**Computed densities of states near the Fermi level in crystals that contain platinum**

We calculated the densities of states near the Fermi level of 11 crystals that contain platinum with r2SCAN in VASP and give the results in the table. Before these calculations, the structures had been relaxed with PBE. The mean atomic mass is read off the formula, so it does not depend on the calculations. Whether every crystal listed here can actually be made is not something these calculations tell us. Some are known only on paper.

```
crystal	structure	DOS within 0.2 eV of the Fermi level (states/eV per atom)	mean atomic mass (u)
PtTeS	P3m1	0.218	118.25
CuAgPtIr	P3m1	0.754	139.68
NiPt3Si3Ge	Pm	0.287	100.10
FeNi2Pt	P3m1	0.860	92.08
CoPtSiGe	P2_1/m	0.186	88.68
VPt2	Immm	0.670	147.03
Al2Cu2Pt	R3m	0.374	75.23
Al4NiPt	I422	0.364	60.28
TlPt5As	P4/mmm	0.178	179.24
PtSn4	Ccce	0.300	133.98
Cu2AgPt	R-3m	0.351	107.51
```

In this table the density of states near the Fermi level and the mean atomic mass show no clear relation.